Below: minimum direct gaps for 17 crystals of space group P-4m2 that contain sulfur, as calculated with HSE06@PBE in GPAW. The crystal structures had been relaxed with PBEsol before these calculations. The mean atomic mass in the table was not calculated in these runs. It follows from the formula.

```
crystal    mean atomic mass (u)  minimum direct gap (eV)
MgZnS2                     38.5                     3.79
Zn6SeS5                    52.6                     3.09
ZrSO                       46.4                     3.02
Zn2SeS                     60.4                     2.73
CdZnS2                     60.5                     2.52
BeHgS2                     68.4                     2.16
Zn4TeSeS2                  66.5                     1.96
Zr3HfS8                    59.1                     1.88
ZrHfS4                     66.3                     1.87
Zn2TeS                     72.6                     1.82
ZrHf3S8                    73.6                     1.66
Cd2SeS                     84.0                     1.63
ZnHgS2                     82.5                     1.58
Cd3HgS4                    83.3                     1.57
Cd2TeS                     96.1                     1.24
Cd4TeSeS2                  90.0                     1.22
CdHgS2                     94.3                     1.19
```

MgZnS2 came out with the largest minimum direct gap (3.79 eV), while CdHgS2 had the smallest minimum direct gap (1.19 eV). In most cases, a crystal with a higher mean atomic mass showed a smaller minimum direct gap. One case ran the other way: CdZnS2, with the higher mean atomic mass (60.5 u against 59.1 u for Zr3HfS8), had a minimum direct gap of 2.52 eV, larger than the 1.88 eV of Zr3HfS8.